Values of electron affinity, band gap and ionisation energy are given for 11 sheets that contain bismuth. All were obtained from LDA calculations performed with PySCF. Before these calculations, the structures had been relaxed with PBE+D3(BJ).

```
crystal	form	electron affinity (eV)	band gap (eV)	ionisation energy (eV)
BiI3	single layer	4.32	2.43	6.8
Bi2S3	2 layers	4.75	1.16	5.9
BiSbSe3	single layer	5.12	0.65	5.8
Bi4Te3S3	single layer	5.32	0.43	5.8
BiSb3Te2Se4	single layer	4.85	0.80	5.7
BiSbTeSe2	parallel, Se over Sb	4.90	0.60	5.5
Bi2Te2Se	parallel, Te over Se	4.80	0.49	5.3
Bi2Te3	parallel, Te over Te	4.57	0.71	5.3
BiSbTe2Se	parallel, Te over Te	4.67	0.55	5.2
BiSb3Te6	2 layers	4.62	0.42	5.0
BiSbTe3	3 layers	4.69	0.34	5.0
```

The band gap ranges from 0.34 eV for BiSbTe3 to 2.43 eV for BiI3. The table shows a tendency for the band gap to rise with the ionisation energy. Although Bi4Te3S3 has a higher ionisation energy than Bi2Te3 (5.8 eV and 5.3 eV), its band gap of 0.43 eV is smaller than the 0.71 eV of Bi2Te3. The mean band gap is 0.54 eV for the 8 crystals that contain tellurium and 1.41 eV for the rest.